A table of calculated Fermi velocity and density of states near the Fermi level for crystals that contain platinum

We calculated the Fermi velocity and density of states near the Fermi level of 7 crystals that contain platinum with PBE, using CP2K, and collected the results in the table below.

```
crystal,structure,mean Fermi velocity (×10⁵ m/s),DOS within 0.2 eV of the Fermi level (states/eV per atom)
CoPt,P4/mmm,3.80,1.091
MnFeNiPt,Pmmm,3.27,0.961
PtW3,Cu3Au type,6.07,0.759
AuPt,WC type,6.52,0.560
AuPtSn2,P-3m1,7.16,0.495
InPt,CsCl type,9.46,0.393
AlInPt,half-Heusler,10.67,0.391
```

The density of states near the Fermi level tended to fall as the Fermi velocity rose. Against this tendency, the Fermi velocity of CoPt (3.80 ×10⁵ m/s) exceeded that of MnFeNiPt (3.27 ×10⁵ m/s), while the density of states near the Fermi level of CoPt, at 1.091 states/eV per atom, was higher than that of MnFeNiPt, at 0.961 states/eV per atom. The extremes of the Fermi velocity were 10.67 ×10⁵ m/s for AlInPt and 3.27 ×10⁵ m/s for MnFeNiPt.